**Densities of states near the Fermi level of crystals that contain lead**

Calculations with PBE in GPAW were performed for 16 crystals that contain lead, and the resulting densities of states near the Fermi level are collected in the table below. The geometries were taken from an earlier relaxation with PBEsol. It should be noted that the mean atomic mass is taken from the formula rather than from the calculations.

| crystal | structure | mean atomic mass (u) | DOS within 0.2 eV of the Fermi level (states/eV per atom) |
|---|---|---|---|
| ZnPbSe2 | R-3m | 107.63 | 0.051 |
| Si3Ge4Pb | P3m1 | 72.75 | 0.091 |
| Au4SiPbP4 | Amm2 | 114.71 | 0.269 |
| Ge3SnPb4 | P3m1 | 145.67 | 0.279 |
| BaNb2PbO6 | P4/mmm | 62.63 | 0.298 |
| Ge5Pb2C | P3m1 | 98.70 | 0.298 |
| HfTaPb2O6 | P4/mmm | 86.98 | 0.332 |
| ReWPb2O6 | Fm-3m | 88.04 | 0.384 |
| Ti4HgPbC2 | P-6m2 | 77.91 | 0.404 |
| Li6CoPb2 | P-62m | 57.22 | 0.626 |
| BaNi4Si2Pb | P-6m2 | 79.43 | 0.699 |
| Ti2Sn2Pb3C3 | P3m1 | 99.08 | 0.727 |
| NbCrPb | P-62m | 117.37 | 0.823 |
| Cr4AlPbC2 | P-6m2 | 58.27 | 0.920 |
| CaTa2Pb2 | P4/nmm | 163.28 | 1.387 |
| CaTi2Pb2 | P4/nmm | 110.04 | 1.663 |

CaTi2Pb2 is found to have the highest density of states near the Fermi level in the table (1.663 states/eV per atom), while ZnPbSe2 has the lowest (0.051 states/eV per atom). Within this table, the density of states near the Fermi level gives no clear indication of the mean atomic mass. The mean density of states near the Fermi level is 0.223 states/eV per atom among the 3 crystals that contain germanium and 0.660 states/eV per atom among those that do not.